### Computed mean nearest-neighbour distance, band gap and density of crystals of four elements

Here 12 crystals of four elements are listed with mean nearest-neighbour distance, band gap and density. These values were calculated in SIESTA with WC. Unlike the other columns, the mean atomic mass follows directly from the formula. Whether these crystals can all be made is not shown by such calculations. Some are purely hypothetical.

| crystal | structure | mean nearest-neighbour distance (Å) | band gap (eV) | density (g/cm³) | mean atomic mass (u) |
|---|---|---|---|---|---|
| YInAsBr3 | Pmmm | 2.77 | 0.000 | 4.7 | 86.39 |
| BaGaCuP2 | I-4m2 | 2.61 | 0.000 | 5.5 | 66.51 |
| TiAlNiCu | P4mm | 2.52 | 0.000 | 6.3 | 49.27 |
| Ga5InSb3As3 | Cm | 2.55 | 0.000 | 5.4 | 87.79 |
| Zn3Hg2SeS4 | R3m | 2.42 | 0.000 | 5.9 | 80.45 |
| Zr2HfGeS8 | C222 | 2.46 | 0.234 | 4.1 | 57.50 |
| Mg2ZrHfO6 | P4/mmm | 2.19 | 0.788 | 5.1 | 41.43 |
| Li2NbVO6 | R-3 | 1.91 | 1.295 | 4.2 | 25.37 |
| AlGaAg2S4 | I-4 | 2.34 | 1.485 | 4.4 | 55.09 |
| Sr2HfSnO6 | P4/mmm | 2.21 | 2.268 | 6.9 | 56.84 |
| SrCaZr2O6 | Cmmm | 2.17 | 3.171 | 5.0 | 40.61 |
| Y2ScAlO6 | C2/m | 1.99 | 4.204 | 5.1 | 34.57 |

The mean atomic mass and the mean nearest-neighbour distance tend to rise together in this table. One exception is Zn3Hg2SeS4. Its mean atomic mass of 80.45 u exceeds the 49.27 u of TiAlNiCu. Its mean nearest-neighbour distance, 2.42 Å, is nevertheless smaller than the 2.52 Å of TiAlNiCu. The mean nearest-neighbour distance ranges from 1.91 Å for Li2NbVO6 to 2.77 Å for YInAsBr3.